Let's look at 9 crystals that contain boron. We use VASP 6.6.1 with rev-vdW-DF2 to calculate their mean nearest-neighbour distance, band gap and formation energy, and the table sums them up.

| crystal | structure | mean nearest-neighbour distance (Å) | band gap (eV) | formation energy (eV/atom) |
|---|---|---|---|---|
| ScB7N8 | Cmm2 | 1.487 | 1.647 | -1.0236 |
| B8SbN7 | Fmm2 | 1.524 | 0.647 | -0.4108 |
| B3PN2 | Cmcm | 1.539 | 0.621 | -0.6513 |
| InBN2 | Aem2 | 1.616 | 0.936 | -0.3505 |
| ScBN2 | Pmmn | 1.661 | 0.000 | -0.9893 |
| AlB5P2N4 | P3m1 | 1.683 | 0.712 | -0.1241 |
| VBO4 | Cmmm | 1.733 | 0.169 | -1.9246 |
| B2SbN3 | P3m1 | 1.769 | 0.000 | -0.0095 |
| AlB2P3 | Fmm2 | 1.921 | 0.000 | 0.1222 |

If we compare any two crystals, the one with the larger band gap most often has the smaller mean nearest-neighbour distance. Compare InBN2 with B8SbN7. With 0.936 eV against 0.647 eV, InBN2 has the larger band gap, yet its mean nearest-neighbour distance of 1.616 Å comes out larger than the 1.524 Å we find for B8SbN7.